This table collects 10 films that contain gallium. Their surface energy, mean nearest-neighbour distance and work function were calculated with VASP at the PBE level.

```
crystal	crystal structure	film	surface energy (J/m²)	mean nearest-neighbour distance (Å)	work function (eV)
Ga2In3(100)	I4/mmm	6.9 Å	0.361	3.02	4.1
HfGa(11-20)	WC type	6.2 Å	1.274	2.81	3.3
ScGaAu(11-20)	P6_3mc	4.4 Å	1.211	2.79	4.2
GaBi(110)	zinc blende	11.4 Å	0.326	2.78	4.1
ZrGa3(100)	I4/mmm	7.8 Å	1.449	2.77	4.2
GaAu(010)	Pnma	7.5 Å	0.750	2.61	4.3
GaPd2(010)	Pnma	4.1 Å	1.337	2.55	4.7
AlGaCoRu(110)	P4mm	6.3 Å	1.878	2.49	4.8
GaInN2(11-20)	R-3m	9.5 Å	1.162	2.04	4.7
GaAlN2(11-20)	R-3m	7.4 Å	2.339	1.99	4.6
```

If you sort by work function, AlGaCoRu(110) comes out on top with 4.8 eV, while HfGa(11-20) sits at the bottom with 3.3 eV. The mean nearest-neighbour distance mostly runs against the work function: when the work function is larger, the mean nearest-neighbour distance is usually smaller. An example that goes the other way: the work function of AlGaCoRu(110) (4.8 eV) is larger than that of GaAlN2(11-20) (4.6 eV), and still AlGaCoRu(110) has a larger mean nearest-neighbour distance, 2.49 Å compared with 1.99 Å.